For 11 crystals that contain selenium, the minimum direct gap and mean nearest-neighbour distance were calculated in VASP with r2SCAN+rVV10. The results are tabulated here.

| crystal | structure | minimum direct gap (eV) | mean nearest-neighbour distance (Å) |
|---|---|---|---|
| GaIn3Se3S | P3m1 | 0.903 | 2.5711 |
| Pb2SeS | P4/mmm | 0.441 | 3.0169 |
| Ga4Tl4Se7S | Pm | 0.461 | 2.5078 |
| Mo2Se3S | P3m1 | 1.206 | 2.4901 |
| Se2C | Pnma | 2.376 | 1.6969 |
| W4Se7S | Cm | 1.428 | 2.5021 |
| FePSe3 | R-3 | 0.641 | 2.2738 |
| HfSn3SeS7 | Pm | 0.913 | 2.5665 |
| ScAsTe2Se | R3m | 0.570 | 2.7917 |
| PtSnSe2S2 | P2/m | 1.363 | 2.4714 |
| ZnCdSeS | P3m1 | 1.097 | 2.4459 |

The largest mean nearest-neighbour distance belongs to Pb2SeS, at 3.0169 Å. The smallest mean nearest-neighbour distance belongs to Se2C, at 1.6969 Å. A larger minimum direct gap mostly goes with a smaller mean nearest-neighbour distance in this table. W4Se7S runs against this: its minimum direct gap is larger than that of FePSe3 (1.428 eV against 0.641 eV), yet its mean nearest-neighbour distance is larger (2.5021 Å against 2.2738 Å).

Not all crystals here are known to be makeable. Some exist only as calculated structures.